Calculated lattice parameter a, density and elastic constant C12 of crystals with the half-Heusler structure

Calculations with PET-OMAD-S in UPET 0.3.1 gave the lattice parameter a, density and elastic constant C12 of 8 crystals with the half-Heusler structure, which are collected in this table.

```
crystal  a (Å)  density (g/cm³)  C12 (GPa)
LiInSi    6.21            4.164       32.4
LiInGe    6.29            5.186       28.5
MgCdGe    6.38            5.350       40.6
LiInSn    6.68            5.361       30.4
MgCuSb    6.16            5.955       50.0
MgAgSb    6.47            6.229       58.2
GaAgC     5.46            7.756      101.2
MgAuSb    6.45            8.482       60.0
```

The elastic constant C12 tended to follow the density. Crystals whose density was higher generally showed a higher elastic constant C12. The tendency did not hold for LiInGe and LiInSi. LiInGe had a density of 5.186 g/cm³ and an elastic constant C12 of 28.5 GPa, while LiInSi had 4.164 g/cm³ and 32.4 GPa, so the higher density came with the lower elastic constant C12. The density increased at every step down the group in the series MgCuSb 5.955 g/cm³, MgAgSb 6.229 g/cm³, MgAuSb 8.482 g/cm³.